Mean nearest-neighbour distance and electron affinity across films with (111) faces

We look at 12 films with (111) faces. Their mean nearest-neighbour distance and electron affinity were calculated with r2SCAN. The code was the unnamed code.

\begin{tabular}{lrrrr}
\hline
crystal & crystal structure & film & mean nearest-neighbour distance (Å) & electron affinity (eV) \\
\hline
Cs2TeCl6(111) & Fm-3m & 18.1 Å & 2.8081 & 3.3 \\
Cs2SnCl6(111) & Fm-3m & 12.4 Å & 2.7196 & 3.8 \\
SrF2(111) & fluorite & 10.2 Å & 2.4881 & 0.9 \\
PtS2(111) & Pa-3 & 10.1 Å & 2.3870 & 6.1 \\
Ge3Br(111) & – & 10 Å, H-capped, Br at the surface & 2.3805 & 5.1 \\
Cd3Cl2F4(111) & – & 10 Å, Cl at the surface & 2.3694 & 5.0 \\
CaF2(111) & fluorite & 18.8 Å & 2.3483 & 0.9 \\
Mg2C(111) & antifluorite & 18.8 Å & 2.3459 & 1.9 \\
CdF2(111) & – & 10 Å, F at the surface & 2.3114 & 4.6 \\
Ge3Cl(111) & – & 10 Å, H-capped, Cl at the surface & 2.3021 & 5.5 \\
MoO2(111) & fluorite & 8.5 Å & 2.1028 & 4.2 \\
Cu2O(111) & Pn-3m & 9.8 Å & 1.8323 & 4.1 \\
\hline
\end{tabular}

The mean nearest-neighbour distance ranges from 1.8323 Å for Cu2O(111) to 2.8081 Å for Cs2TeCl6(111). Is mean nearest-neighbour distance related to electron affinity in this table? Not in any clear way.